Results for crystals of space group P-1: formation energy and mean nearest-neighbour distance

For 19 crystals of space group P-1 I computed the formation energy and mean nearest-neighbour distance with MACE-MPA-0+D3(BJ) in MACE 0.3.16. The table gives the results. The mean atomic mass is taken from the formula and is not an output of the calculations.

| crystal | mean atomic mass (u) | formation energy (eV/atom) | mean nearest-neighbour distance (Å) |
|---|---|---|---|
| CaAl2Ga2O7 | 29 | -2.7767 | 1.821 |
| Hf4TiSnS12 | 70 | -1.4300 | 2.504 |
| La4ScIn3O12 | 57 | -3.0246 | 2.188 |
| La4Sc3InO12 | 50 | -3.5352 | 2.157 |
| H5SeC9ClO | 14 | -0.1743 | 1.284 |
| Ga2Ge4O11 | 36 | -1.8502 | 1.763 |
| TeH5C9ClO | 17 | -0.1298 | 1.297 |
| NaBH8O7 | 9 | -1.4335 | 1.155 |
| CsKTl2O2 | 102 | -1.0949 | 2.499 |
| SiGeSn2O8 | 39 | -2.1057 | 1.861 |
| Ba2Sr2ZrHf3O12 | 63 | -3.5838 | 2.209 |
| Sn3Se2S4 | 71 | -0.5085 | 2.598 |
| Ba2Sr2Zr3HfO12 | 55 | -3.5054 | 2.220 |
| Re3S4Cl | 90 | -0.6852 | 2.380 |
| Na2ZnSnO4 | 37 | -1.8631 | 2.170 |
| Sb2Te2Se | 116 | -0.1935 | 2.934 |
| In2SeS | 85 | -0.5538 | 2.593 |
| AsP2H5O10 | 17 | -1.6929 | 1.261 |
| ZrTiCl8 | 42 | -1.8843 | 2.328 |

Broadly, the mean atomic mass rises with the mean nearest-neighbour distance across the table, though not in every case. One exception is Sn3Se2S4: its mean nearest-neighbour distance is larger than that of CsKTl2O2 (2.598 Å against 2.499 Å), yet its mean atomic mass is lower (71 u against 102 u). I also see the tendency broken for ZrTiCl8 against La4ScIn3O12. With 2.328 Å, ZrTiCl8 has a larger mean nearest-neighbour distance than La4ScIn3O12 (2.188 Å), while its mean atomic mass (42 u) is lower than that of La4ScIn3O12 (57 u). At the top of the range in mean nearest-neighbour distance is Sb2Te2Se with 2.934 Å, at the bottom NaBH8O7 with 1.155 Å. Whether every crystal here can be made is not something these calculations show. Some of them exist only on paper.